This entry holds the band gaps of 11 crystals that contain selenium, as calculated with WC in Elk. The structures used here come from earlier relaxations with PBE. The mean atomic mass is not a calculated result. It follows directly from the formula.

| crystal | mean atomic mass (u) | band gap (eV) |
|---|---|---|
| Pb2SeS (R-3m) | 131 | 0.3 |
| HfSe2 (fluorite) | 112 | 0.0 |
| In2TeSe (Pmn2_1) | 109 | 0.6 |
| Sn3Se2 (P2_1/m) | 103 | 0.0 |
| Ag2SeBr6 (Fm-3m) | 86 | 0.8 |
| Zn2TeSe (R3m) | 84 | 0.3 |
| Cd2SeS (P3m1) | 84 | 0.5 |
| ZnCdSeS (P3m1) | 72 | 0.4 |
| Zn2SeS (P-4m2) | 60 | 1.3 |
| Mg4Se3S (Pm-3m) | 46 | 1.9 |
| Mg2SeS (P4/mmm) | 40 | 2.1 |

In most pairs of crystals, the one with the larger band gap has the lower mean atomic mass. For In2TeSe and Zn2TeSe the order is different: In2TeSe has the larger band gap (0.6 eV versus 0.3 eV), while its mean atomic mass (109 u) is higher than that of Zn2TeSe (84 u).